The table lists distance to the site's neighbours and change in volume per atom for 11 point defects in crystals that contain sulfur. All values were calculated with optPBE-vdW in VASP.

```
crystal,crystal structure,defect,mean distance to neighbours (Å),change in volume (%)
Sn2Sb2Te4S,P-3m1,"Br-doped, cell of 36 atoms",3.272,0.6
Mo4Se7S,R3m,"I-doped, cell of 24 atoms",2.847,2.3
Bi3Te2S,P-3m1,"P-doped, cell of 48 atoms",2.785,-1.2
In2S3,R-3c,25% Y,2.744,3.0
GeS2,P4_2/nmc,"Br-doped, cell of 24 atoms",2.608,3.3
Hf2PtS6,P-3m1,"P-doped, cell of 36 atoms",2.566,-1.5
MgCu2SiS4,Pmn2_1,"Sb-doped, cell of 32 atoms",2.554,3.6
CuBS2,I-42d,"Cd-doped, cell of 40 atoms",2.501,1.9
CuIrGeS4,Imma,"Al-doped, cell of 28 atoms",2.419,-0.3
SiS2,CdI2 type,"Fe-doped, cell of 27 atoms",2.317,-0.6
Ni3Pb2S2,R-3m,"Zn-doped, cell of 28 atoms",2.272,1.7
```

Sorting these crystals by distance to the site's neighbours gives no clear order in change in volume per atom.